Computed maximum gap near the Fermi level and change in volume per atom for point defects in crystals that contain silicon

Here are 14 point defects in crystals that contain silicon, each with its maximum gap near the Fermi level and change in volume per atom as calculated using PBEsol in GPAW 26.7.0.

| crystal | crystal structure | defect | max. gap near the Fermi level (eV) | change in volume (%) |
|---|---|---|---|---|
| TiSiC2 | P6_3mc | Sb-doped, cell of 32 atoms | 1.00 | 2.79 |
| Si4Ge5Sn | Cm | B-doped, cell of 30 atoms | 0.20 | -2.93 |
| SiGe3O8 | C2 | 12.5% Cl | 1.48 | 20.88 |
| Si3Ge2 | Imm2 | P-doped, cell of 30 atoms | 0.25 | -0.73 |
| Si7Ge | P2_1/m | Ga-doped, cell of 32 atoms | 0.20 | 0.53 |
| Si2Ge | Pm | B-doped, cell of 24 atoms | 0.26 | -3.61 |
| SiC | P3m1 | 5% B | 1.04 | 1.08 |
| SiGe | R-3m | Sb-doped, cell of 28 atoms | 0.43 | 1.39 |
| Si3Ge | R3m | 4.17% Ga, +1% biaxial strain in the (0001) plane | 0.34 | 0.48 |
| Si5Ge | Imm2 | 10% As | 0.37 | 0.42 |
| Si7Ge5 | Cm | 4.76% Al | 0.37 | 0.67 |
| Si3Ge5 | Cm | Al-doped, cell of 32 atoms | 0.40 | 0.67 |
| Si3SnC4 | P3m1 | 6.25% N | 0.26 | -0.46 |
| SiGe3 | R3m | P-doped, cell of 28 atoms | 0.27 | 0.66 |

- Averaged over the 11 crystals that contain germanium, the maximum gap near the Fermi level is 0.42 eV. For the others, it is 0.77 eV.
- As a loose trend, the maximum gap near the Fermi level is larger in those crystals whose change in volume per atom is larger.
- The trend is not without exceptions. The change in volume per atom of Ga-doped Si7Ge is larger than that of B-doped Si2Ge, 0.53 % compared with -3.61 %, but the maximum gap near the Fermi level of Ga-doped Si7Ge is smaller: 0.20 eV against 0.26 eV.